Table of lattice parameter c and density of states near the Fermi level for crystals of space group Pmm2 that contain tungsten

The table lists the lattice parameter c and density of states near the Fermi level of 11 crystals of space group Pmm2 that contain tungsten. All values were calculated with PBE in SIESTA 5.4.2.

```
crystal     c (Å)  DOS within 0.2 eV of the Fermi level (states/eV per atom)
NbWCN       5.123                                                       0.12
TiWSi2      4.777                                                       0.42
VWN2        4.881                                                       0.49
PtIrW2      4.910                                                       0.50
Ti3WSi2Ge2  4.967                                                       0.51
AgPtW2      5.075                                                       0.55
CrWN2       4.824                                                       0.64
CuIrWMo     4.829                                                       0.68
NiIrW2      4.787                                                       0.69
AgIrWMo     4.987                                                       0.71
PtRuW2      4.870                                                       0.79
```

The table shows no clear relation between the density of states near the Fermi level and the lattice parameter c. For NbWCN, the lattice parameter c is 5.123 Å. No other crystal here reaches that. At the other end stands TiWSi2, with 4.777 Å.

Not every crystal here is known to be makeable. Some exist only on paper. Calculations like these cannot settle that.